Please find below the formation energy and phonon-limited resistivity at 300 K of 16 crystals of space group Fm-3m, which I calculated with PBEsol in the unnamed plane-wave code.

```
crystal,formation energy (eV/atom),resistivity from phonons at 300 K (μΩ cm)
CuAu7,0.0033,3.67
AlAg7,-0.0515,4.60
InCu6Sn,0.0267,5.77
TaMo3,-0.1204,5.84
Cu7Rh,0.0126,6.42
Al7Ag,-0.0076,7.27
AlIr7,-0.2188,8.80
Rh7Sn,-0.1349,9.03
Nb3Mo,-0.0617,9.44
Al7Pt,-0.2452,10.68
LiPd7,-0.1501,11.83
AlPd7,-0.3283,14.46
YMg3,-0.0896,14.84
Ba2HfTaO6,-3.1983,15.46
Pt7Sb,-0.1050,42.67
Sc6In2O,-1.0094,48.78
```

There is a general tendency for the phonon-limited resistivity at 300 K to be lower where the formation energy is higher. For YMg3 and AlIr7 the tendency is reversed. The formation energy is −0.0896 eV/atom for YMg3 and −0.2188 eV/atom for AlIr7, while the phonon-limited resistivity at 300 K is 14.84 μΩ cm and 8.80 μΩ cm, so that the phonon-limited resistivity at 300 K of YMg3 is higher despite its higher formation energy. The formation energy ranges from −3.1983 eV/atom for Ba2HfTaO6 to 0.0267 eV/atom for InCu6Sn.